I calculated the minimum optical phonon frequency, elastic constant C33 and formation energy of 7 crystals of space group P-42m with PET-OMat-S, running UPET 0.3.1, and set out the values in the table below.

<table>
<tr><th>crystal</th><th>min. optical phonon at Γ (cm⁻¹)</th><th>C33 (GPa)</th><th>formation energy (eV/atom)</th></tr>
<tr><td>Si14SnPb</td><td>66</td><td>122.76</td><td>0.13</td></tr>
<tr><td>Al5Au4Sn3</td><td>55</td><td>100.37</td><td>-0.29</td></tr>
<tr><td>AlGa2BN4</td><td>192</td><td>316.29</td><td>-0.73</td></tr>
<tr><td>YAlGa2N4</td><td>164</td><td>202.66</td><td>-0.85</td></tr>
<tr><td>YAl2InN4</td><td>131</td><td>203.95</td><td>-0.96</td></tr>
<tr><td>NaLi2HfCuSe4</td><td>62</td><td>53.01</td><td>-1.07</td></tr>
<tr><td>ScAl2GaN4</td><td>201</td><td>237.18</td><td>-1.19</td></tr>
</table>

Looking down the table, I see that the crystals with a higher elastic constant C33 mostly show a higher minimum optical phonon frequency too. A counterexample: Al5Au4Sn3 (elastic constant C33 100.37 GPa, minimum optical phonon frequency 55 cm⁻¹) and NaLi2HfCuSe4 (elastic constant C33 53.01 GPa, minimum optical phonon frequency 62 cm⁻¹). The elastic constant C33 of Al5Au4Sn3 is higher, yet its minimum optical phonon frequency is lower. The mean elastic constant C33 is 240.02 GPa for the 4 crystals that contain nitrogen and 92.05 GPa for all the others. No crystal in the table exceeds AlGa2BN4 in elastic constant C33 (316.29 GPa), and none falls below NaLi2HfCuSe4 (53.01 GPa). Some of these crystals exist only on paper, and calculations of this kind cannot settle whether all of them can be made.